Below are 7 point defects in crystals that contain titanium. Their density of states near the Fermi level and distance to the site's neighbours come from calculations with r2SCAN+rVV10 in the unnamed code.

| crystal | crystal structure | defect | DOS within 0.4 eV of the Fermi level (states/eV per atom) | mean distance to neighbours (Å) |
|---|---|---|---|---|
| TiCo2 | cubic Laves | Pt-doped, cell of 24 atoms | 1.316 | 2.430 |
| TiAl | P4/mmm | Pb-doped, cell of 32 atoms | 0.771 | 2.918 |
| TiSnSe | P3m1 | 25% In | 0.612 | 3.239 |
| Zr2Ti3N5 | R-3m | 20% O | 0.440 | 2.224 |
| Ti3VAl2C2 | P3m1 | Ta-doped, cell of 32 atoms | 0.413 | 2.134 |
| Ti2O | CdI2 type | F-doped, cell of 27 atoms | 0.402 | 2.218 |
| Ti3AlC2 | P6_3/mmc | Zr-doped, cell of 48 atoms | 0.295 | 2.195 |

The distance to the site's neighbours and the density of states near the Fermi level tend to rise together. A crystal with a larger distance to the site's neighbours usually has a higher density of states near the Fermi level too. TiSnSe with 25% In does not fit the trend when compared with Pt-doped TiCo2. It has the larger distance to the site's neighbours of the two (3.239 Å and 2.430 Å). However, its density of states near the Fermi level is lower (0.612 states/eV per atom and 1.316 states/eV per atom). In the table, the distance to the site's neighbours ranges from 2.134 Å for Ta-doped Ti3VAl2C2 to 3.239 Å for TiSnSe with 25% In. So TiSnSe with 25% In has the largest distance to the site's neighbours and Ta-doped Ti3VAl2C2 the smallest distance to the site's neighbours.